# Data set of distance to the site's neighbours and change in volume per atom for point defects in crystals that contain cadmium

This data set lists the distance to the site's neighbours and change in volume per atom of 9 point defects in crystals that contain cadmium, all calculated with PBEsol in VASP 6.6.1.

| crystal | crystal structure | defect | mean distance to neighbours (Å) | change in volume (%) |
|---|---|---|---|---|
| MgZnCdO3 | Cm | 16.7% Ag | 2.1794 | −0.60 |
| SrCdF4 | R-3m | O-doped, cell of 24 atoms | 2.4435 | 0.63 |
| Cd6SeS5 | P3m1 | 4.17% Ag | 2.5065 | −0.52 |
| ZnCd2HgS4 | P3m1 | 6.25% As | 2.5432 | 0.51 |
| CdHgSeS | R3m | Te-doped, cell of 28 atoms | 2.7697 | 1.44 |
| CdPt3 | Cu3Au type | As-doped, cell of 32 atoms | 2.7877 | −0.44 |
| Zn3Cd3Se2S4 | P3m1 | Bi-doped, cell of 36 atoms | 2.7906 | 1.66 |
| Cd5Se4S | R3m | Sb-doped, cell of 30 atoms | 2.8173 | 1.65 |
| CdPbS2 | Pmn2_1 | 12.5% Bi | 2.8567 | −0.63 |

The largest change in volume per atom in the table belongs to Bi-doped Zn3Cd3Se2S4, at 1.66 %. The smallest belongs to CdPbS2 with 12.5% Bi, at −0.63 %. The change in volume per atom does not follow the distance to the site's neighbours in any clear way here. The mean change in volume per atom is 1.06 % for the 4 crystals that contain selenium and −0.11 % for all the others.